This table holds the maximum shift of a host atom and defect formation energy of 11 point defects in crystals that contain zinc, calculated with SevenNet-l3i5 in SevenNet.

```
crystal     crystal structure                                                        defect  max. shift of a host atom (Å)  defect formation energy (eV)
ZnAg3                    Cmmm  Zn-on-Ag antisite (next to 10 Ag and 2 Zn), cell of 32 atoms                           0.05                        -0.177
Zn6TeSe3S2               P3m1              Se-on-S antisite (site 2 of 2), cell of 36 atoms                           0.11                         0.060
MgZnO2                   C2/m                    Zn vacancy (site 1 of 2), cell of 23 atoms                           0.11                         3.975
Mg2Zn3SeS4                R3m                    Mg vacancy (next to 4 S), cell of 29 atoms                           0.13                         5.353
ZnO               zinc blende                                   O vacancy, cell of 31 atoms                           0.20                         1.126
ZnCdTeSe                  R3m                                  Cd vacancy, cell of 27 atoms                           0.25                         2.212
Zn3CdSe2S2               P3m1                                  Cd vacancy, cell of 31 atoms                           0.40                         2.144
Cu2ZnSnS4                 I-4                              H interstitial, cell of 33 atoms                           0.52                         0.510
ZnS               zinc blende                                   S vacancy, cell of 31 atoms                           0.58                         2.438
MgZnCd4Se6                 Cm                    Se vacancy (site 5 of 6), cell of 35 atoms                           0.74                         2.499
Zn3Cd2SeS4                R3m                             Se interstitial, cell of 41 atoms                           1.24                         1.607
```

In this set, knowing the defect formation energy of a crystal tells me little about its maximum shift of a host atom. Neutral defects only. The pure elements are the reservoir for the atoms exchanged.